## Computed maximum gap near the Fermi level and maximum atomic spin moment of selected point defects in crystals that contain hafnium

The maximum gap near the Fermi level and maximum atomic spin moment of 10 point defects in crystals that contain hafnium were calculated with PBEsol, using ABINIT, and are collected in the table.

```json
[
  {"crystal": "Ba2HfTiO6", "crystal structure": "P4mm", "defect": "N-doped, cell of 30 atoms", "max. gap near the Fermi level (eV)": 1.738, "max. spin moment of an atom (μB)": 0.61},
  {"crystal": "HfTiO4", "crystal structure": "C2", "defect": "25% F", "max. gap near the Fermi level (eV)": 3.170, "max. spin moment of an atom (μB)": 0.80},
  {"crystal": "HfSO", "crystal structure": "P2_13", "defect": "P-doped, cell of 24 atoms", "max. gap near the Fermi level (eV)": 1.917, "max. spin moment of an atom (μB)": 0.16},
  {"crystal": "HfSi3O8", "crystal structure": "C2/m", "defect": "6.25% N", "max. gap near the Fermi level (eV)": 2.624, "max. spin moment of an atom (μB)": 0.35},
  {"crystal": "HfSnO4", "crystal structure": "Cmmm", "defect": "25% N, −0.8% biaxial strain in the (010) plane", "max. gap near the Fermi level (eV)": 1.079, "max. spin moment of an atom (μB)": 0.38},
  {"crystal": "HfSiO4", "crystal structure": "I4_1/amd", "defect": "Nb-doped, cell of 36 atoms", "max. gap near the Fermi level (eV)": 3.389, "max. spin moment of an atom (μB)": 0.69},
  {"crystal": "HfO2", "crystal structure": "P2_1/c", "defect": "6.25% N", "max. gap near the Fermi level (eV)": 3.242, "max. spin moment of an atom (μB)": 0.30},
  {"crystal": "Hf2SiSnO8", "crystal structure": "I-4m2", "defect": "Y-doped, cell of 24 atoms", "max. gap near the Fermi level (eV)": 3.335, "max. spin moment of an atom (μB)": 0.08},
  {"crystal": "Cs2HfF6", "crystal structure": "P-3m1", "defect": "F vacancy, cell of 26 atoms", "max. gap near the Fermi level (eV)": 5.701, "max. spin moment of an atom (μB)": 0.18},
  {"crystal": "ZrHfO4", "crystal structure": "P2_1", "defect": "Hf vacancy, cell of 23 atoms", "max. gap near the Fermi level (eV)": 3.270, "max. spin moment of an atom (μB)": 0.72}
]
```

The maximum gap near the Fermi level shows no systematic dependence on the maximum atomic spin moment among these crystals. The smallest maximum atomic spin moment in the table is that of Y-doped Hf2SiSnO8 (0.08 μB), and the largest maximum atomic spin moment is that of HfTiO4 with 25% F (0.80 μB).